### Calculated density of states near the Fermi level, density and mean nearest-neighbour distance for crystals that contain selenium

For 14 crystals that contain selenium, rSCAN calculations in VASP yield the density of states near the Fermi level, density and mean nearest-neighbour distance shown in the table. The formula alone sets the mean atomic mass, so this column is not a calculated result.

| crystal | DOS within 0.2 eV of the Fermi level (states/eV per atom) | density (g/cm³) | mean atomic mass (u) | mean nearest-neighbour distance (Å) |
|---|---|---|---|---|
| Li2NbSe2 (P-4m2) | 0.692 | 4.3 | 53 | 2.550 |
| ScSe (rock salt) | 0.609 | 5.1 | 62 | 2.731 |
| ZnSe (rock salt) | 0.277 | 6.4 | 72 | 2.658 |
| ZnSe (NiAs type) | 0.080 | 6.3 | 72 | 2.666 |
| Sc2GeTe2Se2 (R-3m) | 0.730 | 4.5 | 82 | 2.673 |
| YSe (rock salt) | 0.494 | 5.9 | 84 | 2.877 |
| HfSnSe4 (Cmmm) | 0.130 | 6.4 | 102 | 2.639 |
| GeSb2Te2Se2 (R-3m) | 0.454 | 6.4 | 104 | 2.894 |
| WSe3 (ReO3 type) | 0.669 | 5.9 | 105 | 2.452 |
| Cd2TeSe (Amm2) | 0.104 | 6.5 | 108 | 2.746 |
| IrSe2 (rutile) | 1.125 | 9.3 | 117 | 2.463 |
| GeBi2Te2Se2 (R-3m) | 0.397 | 7.4 | 129 | 2.906 |
| HgSnTeSe (Pmm2) | 0.184 | 7.5 | 131 | 2.838 |
| BiSe (rock salt) | 0.748 | 8.3 | 144 | 3.062 |

The density of states near the Fermi level ranges from 0.080 states/eV per atom for ZnSe (NiAs type) up to 1.125 states/eV per atom for IrSe2. These results do not tie the mean nearest-neighbour distance to the density of states near the Fermi level in any consistent way.